## Computed band gap, electron affinity and ionisation energy for films that contain tellurium

Here are the calculated band gap, electron affinity and ionisation energy of 10 films that contain tellurium. Method: PBE, run in VASP. The relaxed structures come from LDA.

\begin{tabular}{lrrrrr}
\hline
crystal & crystal structure & film & band gap (eV) & electron affinity (eV) & ionisation energy (eV) \\
\hline
Cs2TeCl6(111) & Fm-3m & 5.8 Å & 2.6 & 3.32 & 5.914 \\
ZnHg4Te5(100) & Imm2 & 4.5 Å & 1.5 & 3.43 & 4.934 \\
InCuTe2(110) & I-42d & 4.3 Å & 1.0 & 3.73 & 4.726 \\
Pb2TeSe(11-20) & R-3m & 8.8 Å & 0.9 & 3.77 & 4.652 \\
PbTe(110) & rock salt & 18.1 Å & 0.6 & 3.98 & 4.614 \\
Ge2SnTe2Se(11-20) & P3m1 & 8.3 Å & 0.6 & 4.00 & 4.570 \\
InTlTe2(101) & I4/mcm & 10.7 Å & 0.5 & 4.02 & 4.525 \\
MgSnTeS(11-20) & R3m & 18.3 Å & 0.5 & 3.66 & 4.132 \\
Ge5Te4S(010) & Cm & 6.1 Å & 0.4 & 4.22 & 4.631 \\
SnPb2TeSe2(110) & I4/mmm & 9.2 Å & 0.3 & 3.68 & 3.933 \\
\hline
\end{tabular}

Of all crystals here, Cs2TeCl6(111) has the highest ionisation energy (5.914 eV) and SnPb2TeSe2(110) the lowest ionisation energy (3.933 eV). The band gap and the ionisation energy mostly go together: a larger band gap usually means a higher ionisation energy. Ge2SnTe2Se(11-20) is an exception. Its band gap is larger than that of Ge5Te4S(010) (0.6 eV against 0.4 eV), but its ionisation energy is lower (4.570 eV against 4.631 eV). The 3 crystals that contain tin have a mean ionisation energy of 4.212 eV. For the others, the mean is 4.857 eV.